### Calculated volume per atom, longitudinal speed of sound and Poisson's ratio of crystals of space group Cm

We ran SevenNet-l3i5 calculations in SevenNet 0.13.0 for 6 crystals of space group Cm. The table gives the resulting volume per atom, longitudinal speed of sound and Poisson's ratio for each of them.

\begin{tabular}{lrrr}
\hline
crystal & volume per atom (Å³) & longitudinal speed of sound (km/s) & Poisson's ratio \\
\hline
MgZn2Si2GeP6 & 20.817 & 5.3 & 0.339 \\
GdGa2InO6 & 13.001 & 5.1 & 0.302 \\
Mg2Cd2SeS3 & 25.626 & 4.5 & 0.352 \\
Hf2MnAs2 & 17.588 & 3.5 & 0.320 \\
CsRbGa6 & 26.467 & 2.9 & 0.347 \\
ZnHg5Te3Se3 & 32.614 & 2.7 & 0.362 \\
\hline
\end{tabular}

At the top of the range, the Poisson's ratio of ZnHg5Te3Se3 is highest, at 0.362. At the bottom sits GdGa2InO6, with 0.302. As a rule, though not without exceptions, a crystal with a larger volume per atom in this table also has a higher Poisson's ratio. Compare CsRbGa6 with Mg2Cd2SeS3: the volume per atom is larger for CsRbGa6 (26.467 Å³ against 25.626 Å³), while the Poisson's ratio is lower (0.347 against 0.352).